Effective electron mass, minimum direct gap and mean nearest-neighbour distance computed for crystals that contain gallium

10 crystals that contain gallium were calculated with PBEsol in VASP. The table gives their effective electron mass, minimum direct gap and mean nearest-neighbour distance.

| crystal | electron mass (mₑ) | minimum direct gap (eV) | mean nearest-neighbour distance (Å) |
|---|---|---|---|
| AlGaCu2O4 (Pc) | 0.71 | 0.339 | 1.84 |
| La4GaAgO8 (C2/m) | 0.52 | 1.483 | 2.13 |
| GaSiO3 (P-31m) | 0.39 | 3.747 | 1.81 |
| Al2GaBN4 (Pm) | 0.34 | 3.662 | 1.74 |
| Al4GaAs2P3 (R3m) | 0.33 | 1.616 | 2.39 |
| Ga2O3 (Pbcn) | 0.21 | 2.570 | 1.94 |
| Ga2Se2S (Imm2) | 0.15 | 1.311 | 2.30 |
| Al6GaSb7 (I-4m2) | 0.14 | 0.910 | 2.67 |
| Ga2In3AsP4 (Imm2) | 0.05 | 0.515 | 2.46 |
| AlGa5As6 (Pm) | 0.04 | 0.600 | 2.45 |

Al6GaSb7 has the largest mean nearest-neighbour distance in the table, 2.67 Å, and Al2GaBN4 the smallest, 1.74 Å. A larger mean nearest-neighbour distance tends to go with a smaller effective electron mass in this set. Counterexample: AlGaCu2O4, mean nearest-neighbour distance 1.84 Å, effective electron mass 0.71 mₑ, against Al2GaBN4, mean nearest-neighbour distance 1.74 Å, effective electron mass 0.34 mₑ. The mean nearest-neighbour distance is larger for AlGaCu2O4, the effective electron mass larger.